# Calculated net spin moment per atom and volume per atom for crystals that contain cobalt

The table lists the net spin moment per atom and volume per atom of 7 crystals that contain cobalt, calculated with vdW-DF-cx in VASP.

| crystal | net moment per atom (μB) | volume per atom (Å³) |
|---|---|---|
| TiCo (CsCl type) | 0.33 | 12.7 |
| Co2WSi (Heusler) | 0.19 | 11.9 |
| VCo2Si (Heusler) | 0.63 | 11.0 |
| MnCo2Si (Heusler) | 1.25 | 10.8 |
| MnFe2Co2Ni7 (P-4m2) | 1.32 | 10.7 |
| CrFe2Co2Ni7 (P-4m2) | 1.03 | 10.6 |
| CoO (rock salt) | 1.28 | 9.0 |

A larger net spin moment per atom mostly goes with a smaller volume per atom in this table. The tendency does not hold for TiCo and Co2WSi: TiCo has the larger net spin moment per atom, 0.33 μB against 0.19 μB, but a larger volume per atom, 12.7 Å³ against 11.9 Å³. At the top of the range of volume per atom is TiCo with 12.7 Å³. At the bottom is CoO with 9.0 Å³.